What follows is a table of 15 crystals that contain lithium with their formation energy and minimum direct gap, each value calculated with PBEsol in the unnamed code.

| crystal | structure | formation energy (eV/atom) | minimum direct gap (eV) |
|---|---|---|---|
| NaLiSe2 | P6_3/mmc | -0.8121 | 0.48 |
| Li9Bi2Sb | Immm | -0.5958 | 0.59 |
| LiCuO | Cmcm | -1.0984 | 1.18 |
| Li2CdSiTe4 | I-42m | -0.4778 | 1.28 |
| LiAlCd2Se4 | I-42m | -0.8136 | 1.63 |
| LiAl3As2Se2 | P-4m2 | -0.7335 | 1.76 |
| KNa2LiO2 | I4mm | -1.2663 | 1.89 |
| Li2In2SeS3 | C2 | -0.9251 | 1.96 |
| Li2TaNbO6 | P4/mmm | -2.5364 | 2.07 |
| LiTa2AgO6 | R3 | -2.3724 | 2.29 |
| LiBeN | P2_1/c | -0.9238 | 2.83 |
| Li4MgZnSiGeO8 | Pm | -2.2799 | 3.81 |
| Li2HCl | R-3m | -1.0744 | 3.89 |
| NaLiCl2 | R-3m | -1.8542 | 5.47 |
| Li3PO4 | Pmn2_1 | -2.4614 | 6.07 |

The formation energy and the minimum direct gap broadly run against each other here, so that a higher formation energy usually comes with a smaller minimum direct gap. Not every pair fits, though. LiBeN has a formation energy of -0.9238 eV/atom and KNa2LiO2 one of -1.2663 eV/atom, so LiBeN is the one with the higher formation energy, and still its minimum direct gap of 2.83 eV is larger than the 1.89 eV of KNa2LiO2. If you separate out the 6 crystals that contain oxygen, their mean formation energy is -2.0025 eV/atom, against -0.9123 eV/atom for the remaining ones.